SIESTA calculations at the WC level were carried out for 16 crystals of three elements, and the resulting net spin moment per atom and degree of spin polarisation near the Fermi level are tabulated below.

| crystal | structure | net moment per atom (μB) | degree of spin polarisation (%) |
|---|---|---|---|
| FeHO2 | Pmn2_1 | 0.25 | 100 |
| SrFeO2 | P4/mmm | 0.78 | 68 |
| AlFe3C | Pm-3m | 0.60 | 62 |
| CaMn2Bi2 | P-3m1 | 1.83 | 56 |
| LaFeO3 | cubic perovskite | 0.61 | 55 |
| Mn3Zn4Ag | Cmmm | 1.11 | 52 |
| Mn3Zn4Au | Cmmm | 1.11 | 49 |
| CoCu2Sn | Heusler | 0.23 | 48 |
| CaMn2Sb2 | P-3m1 | 1.72 | 44 |
| CoCu5Ag2 | P3m1 | 0.20 | 39 |
| MnInNi2 | Heusler | 1.06 | 34 |
| FeHSe2 | Pnnm | 0.29 | 30 |
| LaMnO3 | cubic perovskite | 0.72 | 27 |
| LaFe3Sn2 | P6/mmm | 1.04 | 19 |
| Co3SnC | Pm-3m | 0.31 | 13 |
| NbRuO4 | Cmmm | 0.03 | 10 |

No clear relation between the net spin moment per atom and the degree of spin polarisation near the Fermi level is apparent in this table. The largest net spin moment per atom in the table is found for CaMn2Bi2 (1.83 μB), the smallest for NbRuO4 (0.03 μB).